Formation energy and mean nearest-neighbour distance of crystals that contain arsenic

Here are the formation energy and mean nearest-neighbour distance I got for 12 crystals that contain arsenic. All values were calculated in UPET 0.3.1 with PET-OMat-S.

| crystal | structure | formation energy (eV/atom) | mean nearest-neighbour distance (Å) |
|---|---|---|---|
| AlAs2N3 | R3 | 0.21 | 1.9086 |
| AlSbAsN | P3m1 | 0.05 | 2.1604 |
| Al3BAs4 | P-43m | -0.24 | 2.2837 |
| AlIn5As3N3 | P3m1 | 0.04 | 2.3207 |
| ZnSnAsP | Pmm2 | -0.19 | 2.4698 |
| Ga4BiSbAsP | Cm | -0.14 | 2.5042 |
| Al6Sb4AsP | Pm | -0.24 | 2.5482 |
| ZnTlAsSe | R3m | -0.23 | 2.5570 |
| GaIn5As6 | P3m1 | -0.23 | 2.6322 |
| GaSb3As4 | R3m | 0.04 | 2.6408 |
| CaAl2InAs | P3m1 | -0.25 | 2.7559 |
| Cs3KAg2As2 | Pm | -0.37 | 3.1273 |

Of all the crystals in the table, AlAs2N3 came out with the highest formation energy, 0.21 eV/atom, while Cs3KAg2As2 came out with the lowest formation energy, -0.37 eV/atom. There was a general tendency for a larger mean nearest-neighbour distance to go with a lower formation energy.

One exception was GaSb3As4: its mean nearest-neighbour distance was larger than that of Al3BAs4 (2.6408 Å against 2.2837 Å), yet its formation energy was higher (0.04 eV/atom against -0.24 eV/atom). Similar mean nearest-neighbour distance did not mean similar formation energy here: Al3BAs4 and AlIn5As3N3 had 2.2837 Å and 2.3207 Å, but -0.24 eV/atom and 0.04 eV/atom. The 3 crystals that contain nitrogen had a mean formation energy of 0.10 eV/atom, against -0.21 eV/atom for the rest.